### Band gaps for a set of crystals that contain oxygen

The table below lists the band gaps of 10 crystals that contain oxygen, as calculated with TASK in VASP 6.6.1. The crystal structures had been relaxed with HSE06 before these calculations were performed. The column giving the mean atomic mass follows from the formula and therefore carries no computational uncertainty.

| crystal | mean atomic mass (u) | band gap (eV) |
|---|---|---|
| WO3 (ReO3 type) | 58.0 | 1.33 |
| ZnO (rock salt) | 40.7 | 2.39 |
| SiPbO4 (F-43m) | 49.9 | 2.53 |
| La2O3 (P-3m1) | 65.2 | 5.21 |
| ScTaO4 (P2/c) | 48.3 | 5.22 |
| GaHO2 (Pnma) | 25.7 | 5.55 |
| KTaO3 (R-3) | 53.6 | 5.58 |
| Na2CO3 (P6_3/mcm) | 17.7 | 6.09 |
| K2CO3 (P6_3/mcm) | 23.0 | 6.75 |
| MgO (rock salt) | 20.2 | 7.31 |

The largest band gap in the table belongs to MgO (7.31 eV), the smallest to WO3 (1.33 eV). In general, a higher mean atomic mass goes together with a smaller band gap in this set, although the relation is not strict. One departure from this pattern concerns KTaO3 and ZnO. The mean atomic mass of KTaO3 is higher (53.6 u against 40.7 u), while its band gap is larger (5.58 eV against 2.39 eV).